Computed formation energy, Young's modulus, transverse speed of sound and density for crystals that contain cobalt

We worked through 13 crystals that contain cobalt in MACE, computing the formation energy, Young's modulus, transverse speed of sound and density of each with MACE-MPA-0, and the results went into the table below.

```
crystal        structure  formation energy (eV/atom)  Young's modulus (GPa)  transverse speed of sound (km/s)  density (g/cm³)
Ti2Co3PtIr2         C2/m                       −0.50                  312.7                               3.1            13.10
FeCo7Ni8            Fmmm                       −0.01                  286.8                               3.6             8.83
Ti4Co7Si6          Im-3m                       −0.73                  284.4                               4.3             6.20
MnFeCoNi5           Pmm2                       −0.09                  249.3                               3.4             8.49
Mn2FeCo3Ni6         Pmm2                       −0.06                  246.6                               3.4             8.47
V2FeCoNi6Pd6       I-42m                       −0.08                  219.5                               3.0             9.60
Co4NiCu3              P2                        0.11                  215.0                               3.1             8.90
FeCoNi2             P4mm                       −0.02                  209.7                               3.1             8.59
MnFe4Co3            Cmm2                        0.02                  202.1                               3.1             8.17
Mn2Fe2CoNiPt2         Pc                        0.01                  174.7                               2.4            11.64
CoCu5               C2/m                        0.11                  143.8                               2.5             8.81
Co3Ge2Se2           R-3m                       −0.06                  129.4                               2.6             7.57
TaNb5Co4Cu2       I4/mmm                       −0.04                  124.9                               2.2             9.60
```

On the whole, Young's modulus and transverse speed of sound moved together here. Where the Young's modulus was higher, the transverse speed of sound was mostly higher. Take Ti2Co3PtIr2 and MnFeCoNi5. Ti2Co3PtIr2 had a higher Young's modulus (312.7 GPa vs. 249.3 GPa) but a lower transverse speed of sound (3.1 km/s vs. 3.4 km/s), which went against the trend. For transverse speed of sound, the range ran from 2.2 km/s for TaNb5Co4Cu2 up to 4.3 km/s for Ti4Co7Si6.